### Band gaps across crystals that contain gallium

We look at 12 crystals that contain gallium. Their band gaps were calculated with r2SCAN+rVV10. The code was VASP 6.6.1. Before these calculations, the structures had been relaxed with PBEsol. The mean atomic mass does not depend on the method. It follows from the formula.

| crystal | structure | mean atomic mass (u) | band gap (eV) |
|---|---|---|---|
| MnGa3Co3Pb | R3 | 81 | 0.00 |
| AlGaIn2Se6 | P-6m2 | 80 | 0.00 |
| Ga2SbP | R3m | 73 | 0.00 |
| GaInAsN | P3m1 | 68 | 0.00 |
| Ga3InAs4 | Cm | 78 | 0.39 |
| AlGaInAs3 | P3m1 | 73 | 0.58 |
| GaB2PN2 | P3m1 | 25 | 0.92 |
| Ba2TaGaN4 | P4mm | 73 | 1.06 |
| Sc4AlGa2InN8 | Cm | 36 | 1.28 |
| Sc2GaInS6 | Cm | 47 | 1.78 |
| Al3Ga2InP6 | Cm | 43 | 1.87 |
| GaInB2N4 | Cm | 33 | 2.28 |

Sort the crystals by mean atomic mass. The band gap then mostly falls along the list. So a higher mean atomic mass tends to go with a smaller band gap. The tendency does not hold for Sc2GaInS6 and GaB2PN2. The mean atomic mass is 47 u for Sc2GaInS6 and 25 u for GaB2PN2. The band gap is 1.78 eV for Sc2GaInS6 and 0.92 eV for GaB2PN2, so larger for Sc2GaInS6.